### Computed Poisson's ratio, elastic constant C44, transverse speed of sound and mean nearest-neighbour distance across crystals that contain phosphorus

The table lists Poisson's ratio, elastic constant C44, transverse speed of sound and mean nearest-neighbour distance for 9 crystals that contain phosphorus, all calculated with MACE-MPA-0 in MACE.

```
crystal,structure,Poisson's ratio,C44 (GPa),transverse speed of sound (km/s),mean nearest-neighbour distance (Å)
MgSnAsP,R3m,0.367,8,1.90,2.52
KTiPI,R3m,0.290,14,2.19,2.80
In4As3P,R3m,0.326,19,2.08,2.64
BaIn2SbP,P6_3mc,0.281,23,1.92,2.91
AlIn2AsP2,P3m1,0.319,24,2.56,2.50
InB3P4,P-4m2,0.329,33,3.26,2.06
Ga2CuPS2,I-4m2,0.311,41,2.74,2.34
NbVPC,R3m,0.319,62,3.51,2.21
TaMnP2,P-3m1,0.273,159,3.09,2.37
```

The mean nearest-neighbour distance broadly runs against the transverse speed of sound: a higher transverse speed of sound usually comes with a smaller mean nearest-neighbour distance. Against the trend, KTiPI has a mean nearest-neighbour distance of 2.80 Å, larger than the 2.52 Å of MgSnAsP, even though its transverse speed of sound of 2.19 km/s is higher than the 1.90 km/s of MgSnAsP.